Below are 11 aluminium vacancies with their maximum shift of a host atom and outward shift of the neighbours. Each value was calculated in UPET with PET-OMat-S+D3(BJ).

\begin{tabular}{lrrrr}
\hline
crystal & crystal structure & defect & max. shift of a host atom (Å) & mean outward shift of neighbours (Å) \\
\hline
Al2O3 & R-3c & Al vacancy, cell of 39 atoms & 0.18 & 0.14 \\
AlGaO3 & R32 & Al vacancy, cell of 39 atoms & 0.20 & 0.17 \\
Al2GaN3 & P3m1 & Al vacancy (site 4 of 4), cell of 47 atoms & 0.20 & 0.19 \\
MgAlGaO4 & Imma & Al vacancy, cell of 27 atoms & 0.27 & 0.24 \\
Al2GaInO6 & R3 & Al vacancy (site 2 of 2), cell of 39 atoms & 0.39 & 0.25 \\
Al2AsP & P-4m2 & Al vacancy, cell of 31 atoms & 0.39 & -0.24 \\
Al2Ga3As5 & R3m & Al vacancy (site 1 of 2), cell of 39 atoms & 0.40 & -0.20 \\
AlGa3Sb4 & Pmm2 & Al vacancy, cell of 31 atoms & 0.40 & -0.39 \\
Al3GaSb2As2 & Pm & Al vacancy (site 3 of 3), cell of 31 atoms & 0.46 & -0.32 \\
AlIn3SbP3 & Amm2 & Al vacancy, cell of 31 atoms & 0.50 & -0.39 \\
Al2SeS & P-6m2 & Al vacancy (next to 1 Al and 3 S), cell of 31 atoms & 1.25 & -0.63 \\
\hline
\end{tabular}

The Al vacancy in Al2SeS has the largest maximum shift of a host atom in the table, 1.25 Å. The Al vacancy in Al2O3 has the smallest maximum shift of a host atom, 0.18 Å. Crystals with a larger outward shift of the neighbours mostly have a smaller maximum shift of a host atom. There are exceptions. Compare the Al vacancy in Al2GaInO6 and the Al vacancy in Al2O3. The Al vacancy in Al2GaInO6 has the larger outward shift of the neighbours, 0.25 Å against 0.14 Å. But its maximum shift of a host atom is larger, 0.39 Å against 0.18 Å. For the 4 crystals that contain oxygen, the maximum shift of a host atom averages 0.26 Å. For the remaining crystals it averages 0.51 Å.